We report the calculated electron affinity and band gap of 7 sheets that contain selenium. All values come from PBE+D3 runs in CP2K. These calculations start from structures relaxed with PBE+D3(BJ).

| crystal | form | electron affinity (eV) | band gap (eV) |
|---|---|---|---|
| GeSn2Se6 | 3 layers | 5.5 | 0.28 |
| SnSe2 | 5 layers | 5.3 | 0.47 |
| InCuP2Se6 | 2 layers | 5.0 | 0.75 |
| InSe | 3 layers | 4.6 | 0.82 |
| Bi4Te5Se | single layer | 4.3 | 0.93 |
| AlAuSe2 | 2 layers | 4.3 | 0.57 |
| Ga2TeSe | 2 layers | 3.9 | 1.00 |

Crystals with a larger band gap tend to have a smaller electron affinity. InSe departs from this trend: its band gap of 0.82 eV exceeds the 0.57 eV of AlAuSe2, yet its electron affinity of 4.6 eV is larger than the 4.3 eV of AlAuSe2.